### Computed elastic constant C12 and linear thermal expansion coefficient at 300 K for crystals that contain selenium

The table lists the elastic constant C12 and linear thermal expansion coefficient at 300 K of 14 crystals that contain selenium, calculated with PBEsol in VASP 6.6.1. The mean atomic mass is not a calculated result but follows from the chemical formula.

| crystal | structure | mean atomic mass (u) | C12 (GPa) | linear thermal expansion at 300 K (×10⁻⁶/K) |
|---|---|---|---|---|
| In2HgSe4 | I-4 | 106.6 | 21.83 | 8.99 |
| SrCu2Se2 | I4/mmm | 74.5 | 26.20 | 24.73 |
| SnPb2Se3 | P-3m1 | 128.3 | 26.52 | 19.64 |
| SnPbSeS | R3m | 109.2 | 29.29 | 20.27 |
| ZnHgSe2 | P-4m2 | 106.0 | 33.89 | 5.79 |
| Hg2TeSe | R3m | 151.9 | 35.91 | 4.97 |
| MgPbSe2 | R-3m | 97.4 | 36.65 | 17.34 |
| MgPb2SeS2 | P-3m1 | 97.0 | 41.77 | 18.17 |
| Zn4Te3Se | P-43m | 90.4 | 42.72 | 8.18 |
| InCuSe2 | I-42d | 84.1 | 53.99 | 6.68 |
| MgSiSe3 | R-3 | 57.9 | 54.42 | 11.58 |
| CuSe2 | Pa-3 | 73.8 | 61.23 | 14.43 |
| Cu3PSe4 | P-43m | 67.2 | 63.60 | 9.22 |
| VSe | WC type | 65.0 | 81.00 | 9.49 |

The mean atomic mass is usually lower where the elastic constant C12 is higher. Hg2TeSe runs against this trend: its elastic constant C12 is higher than that of SrCu2Se2 (35.91 GPa against 26.20 GPa), yet its mean atomic mass is higher (151.9 u against 74.5 u). The elastic constant C12 of SrCu2Se2 (26.20 GPa) is close to that of SnPb2Se3 (26.52 GPa), yet their mean atomic mass values differ clearly (74.5 u and 128.3 u).